## Net spin moment per atom and density of states near the Fermi level for a set of crystals of four elements

The table lists the net spin moment per atom and density of states near the Fermi level of 6 crystals of four elements. All values were calculated with PW91 in PySCF. The crystal structures had been relaxed with PBE before these calculations.

```
crystal     structure  net moment per atom (μB)  DOS within 0.2 eV of the Fermi level (states/eV per atom)
Mn2Al2GaPb       P4mm                      0.71                                                      0.456
Mn2Al2GaGe       P4mm                      0.66                                                      0.308
Sr2FePtO6      P4/mmm                      0.47                                                      0.450
Sr2MnPtO6      P4/mmm                      0.32                                                      0.555
Cs2IrI3Cl3        R3m                      0.11                                                      0.803
Cs2RhI3Cl3        R3m                      0.10                                                      1.000
```

The density of states near the Fermi level is highest for Cs2RhI3Cl3, with 1.000 states/eV per atom. It is lowest for Mn2Al2GaGe, with 0.308 states/eV per atom. Most crystals with a higher density of states near the Fermi level have a smaller net spin moment per atom. The rule is not strict. Compare Mn2Al2GaPb with Mn2Al2GaGe. The density of states near the Fermi level is higher for Mn2Al2GaPb (0.456 states/eV per atom) than for Mn2Al2GaGe (0.308 states/eV per atom). Still, the net spin moment per atom of Mn2Al2GaPb is larger, at 0.71 μB against 0.66 μB. Among the crystals, 3 contain manganese. Their mean density of states near the Fermi level is 0.440 states/eV per atom, against 0.751 states/eV per atom for the rest.